This table collects calculated values for 12 films with (110) faces that contain nitrogen. The properties shown are electron affinity and mean nearest-neighbour distance, and every value comes from PBEsol calculations in the unnamed plane-wave code.

| crystal | crystal structure | film | electron affinity (eV) | mean nearest-neighbour distance (Å) |
|---|---|---|---|---|
| La2SeNF(110) | C2/m | 15.1 Å | 2.3 | 2.44 |
| YScInN3(110) | I4mm | 9.4 Å | 2.9 | 2.23 |
| ScInN2(110) | P4/mmm | 9.1 Å | 3.8 | 2.21 |
| YSc4AlN6(110) | – | 9 Å, Al at the surface | 3.9 | 2.11 |
| ScAlN2(110) | P4/mmm | 19.3 Å | 2.7 | 2.10 |
| GaAlN2(110) | P4/mmm | 12.4 Å | 3.5 | 2.05 |
| Ga3AsN2(110) | Cmc2_1 | 10.3 Å | 4.2 | 2.01 |
| GaN(110) | zinc blende | 8.0 Å | 4.3 | 1.90 |
| AlGa2N3(110) | – | 10 Å, Al at the surface | 3.8 | 1.88 |
| LiGe2N3(110) | Cmc2_1 | 9.6 Å | 3.3 | 1.84 |
| NaPN2(110) | I-42d | 8.8 Å | 2.3 | 1.80 |
| Si2N2O(110) | Cmc2_1 | 9.4 Å | 3.1 | 1.65 |

For YScInN3(110) the mean nearest-neighbour distance is 2.23 Å, and for ScInN2(110) it is 2.21 Å, which is very close. The electron affinity of the two is not close at all: 2.9 eV compared with 3.8 eV. The mean nearest-neighbour distance and the electron affinity show no clear connection in these results. We can split the table into two groups. The 4 crystals that contain gallium have an average electron affinity of 4.0 eV, and the other crystals average 3.0 eV.